**Crystals of two elements: density and elastic constant C44**

Each row is one of 14 crystals of two elements. The columns give the density and elastic constant C44. These are calculated values (PBEsol, Quantum ESPRESSO).

| crystal | density (g/cm³) | C44 (GPa) |
|---|---|---|
| Si3P4 (P-43m) | 2.72 | 69.59 |
| Si3Ge (R3m) | 3.16 | 53.76 |
| SrSi2 (I4_1/amd) | 3.62 | 46.06 |
| AlAs (wurtzite) | 3.70 | 31.11 |
| BaS3 (P-42_1m) | 4.07 | 29.36 |
| GeS (R3m) | 4.50 | 54.80 |
| ZrAs (rock salt) | 6.98 | 36.51 |
| In2O3 (R-3c) | 7.28 | 60.54 |
| HgSe2 (Pa-3) | 7.90 | 14.12 |
| YCu5 (P6/mmm) | 7.93 | 53.52 |
| NaHg2 (P6/mmm) | 10.05 | 9.69 |
| NiMo (P4/mmm) | 10.11 | 158.27 |
| Hg2Ge (antifluorite) | 11.05 | 0.83 |
| ZrW2 (cubic Laves) | 14.02 | 99.19 |

Knowing the elastic constant C44 of a crystal in this table does not help you guess its density.